Let's look at 9 crystals of space group P-62m that contain gold. We use VASP with PBE to calculate their lattice parameter a and density, and the table sums them up.

| crystal | a (Å) | density (g/cm³) |
|---|---|---|
| Au6Si2B | 8.0020 | 13.371 |
| LaInAu | 7.8967 | 9.652 |
| GdInAu | 7.7801 | 10.892 |
| YInAu | 7.7325 | 9.542 |
| MgAuP | 6.8580 | 7.901 |
| FeAuP | 6.8165 | 10.230 |
| ScAuSi | 6.7759 | 8.483 |
| Co2NiAuAs2 | 6.6973 | 10.403 |
| Zn3Cu2Au7 | 5.0541 | 14.406 |

The lattice parameter a runs from 5.0541 Å for Zn3Cu2Au7 up to 8.0020 Å for Au6Si2B. If we plot lattice parameter a against density for these crystals, we get no clear pattern.